## Calculated distance to the site's neighbours, change in volume per atom and maximum gap near the Fermi level of germanium-doped crystals

This table collects calculated distance to the site's neighbours, change in volume per atom and maximum gap near the Fermi level for 11 germanium-doped crystals, obtained with PBEsol in VASP.

| crystal | crystal structure | defect | mean distance to neighbours (Å) | change in volume (%) | max. gap near the Fermi level (eV) |
|---|---|---|---|---|---|
| SrAs2O6 | P-31m | Ge-doped, cell of 27 atoms | 1.906 | 0.573 | 3.54 |
| Al2GaN3 | Cm | Ge-doped, cell of 36 atoms | 1.937 | 1.077 | 3.04 |
| BP | Imm2 | Ge-doped, −1.2% biaxial strain in the (110) plane, cell of 32 atoms | 2.035 | 0.471 | 0.73 |
| Al2SiO5 | Pnnm | Ge-doped, cell of 32 atoms | 2.082 | 2.571 | 2.65 |
| Al2InAsP2 | P3m1 | Ge-doped, cell of 24 atoms | 2.435 | 0.915 | 0.69 |
| LiNbO3 | R-3 | Ge-doped, cell of 40 atoms | 1.918 | -1.157 | 3.49 |
| Al4AsP3 | I-42m | Ge-doped, −0.5% biaxial strain in the (001) plane, cell of 32 atoms | 2.468 | 0.707 | 0.82 |
| AlB2N3 | I-4m2 | Ge-doped, cell of 30 atoms | 1.847 | 0.611 | 2.92 |
| SiO2 | C2 | Ge-doped, cell of 24 atoms | 1.739 | 1.299 | 5.17 |
| MgAl2S4 | Pnma | Ge-doped, cell of 28 atoms | 2.363 | 0.655 | 1.73 |
| SiN2 | Pa-3 | Ge-doped, cell of 24 atoms | 1.973 | 1.996 | 4.20 |

The largest distance to the site's neighbours in the table belongs to Ge-doped Al4AsP3, at 2.468 Å, and the smallest to Ge-doped SiO2, at 1.739 Å. In general, the maximum gap near the Fermi level is smaller where the distance to the site's neighbours is larger. Compared with Ge-doped AlB2N3, Ge-doped SiN2 goes against the tendency. Its distance to the site's neighbours is larger (1.973 Å against 1.847 Å), but its maximum gap near the Fermi level is larger (4.20 eV against 2.92 eV).